## On the band gap and ionisation energy of films with (10-10) faces

For 11 films with (10-10) faces, the table gives the band gap and ionisation energy as calculated with PBEsol in GPAW 26.7.0.

<table>
<tr><th>crystal</th><th>crystal structure</th><th>film</th><th>band gap (eV)</th><th>ionisation energy (eV)</th></tr>
<tr><td>Ge(10-10)</td><td>P6_3/mmc</td><td>17.3 Å, H-capped</td><td>0.3</td><td>4.1</td></tr>
<tr><td>AgCl(10-10)</td><td>wurtzite</td><td>3.6 Å</td><td>1.8</td><td>5.6</td></tr>
<tr><td>InAs(10-10)</td><td>wurtzite</td><td>3.7 Å</td><td>1.4</td><td>5.1</td></tr>
<tr><td>Si(10-10)</td><td>P6_3/mmc</td><td>6.6 Å, H-capped</td><td>1.0</td><td>4.6</td></tr>
<tr><td>SnC(10-10)</td><td>wurtzite</td><td>9.2 Å, H-capped</td><td>1.9</td><td>4.5</td></tr>
<tr><td>SiGe(10-10)</td><td>wurtzite</td><td>13.6 Å, H-capped</td><td>0.6</td><td>4.3</td></tr>
<tr><td>Li3P(10-10)</td><td>P6_3/mmc</td><td>10.9 Å</td><td>0.4</td><td>3.8</td></tr>
<tr><td>BaNaBi(10-10)</td><td>P-62m</td><td>7.4 Å</td><td>0.3</td><td>2.9</td></tr>
<tr><td>AlP(10-10)</td><td>wurtzite</td><td>16.7 Å</td><td>1.7</td><td>5.7</td></tr>
<tr><td>ScAlN2(10-10)</td><td>R-3m</td><td>3.5 Å</td><td>1.6</td><td>4.4</td></tr>
<tr><td>ZnTe(10-10)</td><td>P6_3mc</td><td>7.4 Å</td><td>1.4</td><td>5.2</td></tr>
</table>

The band gap and the ionisation energy mostly rise together: crystals with a larger band gap usually show a higher ionisation energy. The tendency does not hold for SnC(10-10) and ZnTe(10-10). Although SnC(10-10) has a larger band gap (1.9 eV, compared with 1.4 eV), its ionisation energy is lower: 4.5 eV against 5.2 eV. The comparison of ScAlN2(10-10) with Si(10-10) gives one more exception. The band gap is larger for ScAlN2(10-10) (1.6 eV) than for Si(10-10) (1.0 eV), whereas ScAlN2(10-10)'s ionisation energy of 4.4 eV is lower than the 4.6 eV found for Si(10-10).